Elastic constant C33, elastic constant C13 and shear modulus computed for crystals that contain tungsten

Below are elastic constant C33, elastic constant C13 and shear modulus of 10 crystals that contain tungsten. All values were calculated with PBE using the unnamed code.

```
crystal    structure  C33 (GPa)  C13 (GPa)  shear modulus (GPa)
WMo3N4         P-6m2      730.9        198                  214
WMoN2           P3m1      624.6        232                   74
Al5W          P6_322      284.4         60                  101
Cr7W6           R-3m      467.2        186                  102
Li6WSnS8       P-42m       20.3          2                    4
WGe2          I4/mmm      352.5         85                  133
SrWO4       I4_1/amd      130.4         36                   22
TaW3            R-3m      420.7        201                  123
CsInWMoO8       P3m1       16.8         10                   14
TaWMoN3           R3      724.8        217                  185
```

- WMo3N4 has the highest shear modulus in the table, 214 GPa, and Li6WSnS8 the lowest, 4 GPa.
- Where the shear modulus is higher, the elastic constant C33 is usually higher too.
- The trend breaks for WGe2 and WMoN2. Although the shear modulus of WGe2 is higher, at 133 GPa against 74 GPa, its elastic constant C33 of 352.5 GPa is lower than the 624.6 GPa of WMoN2.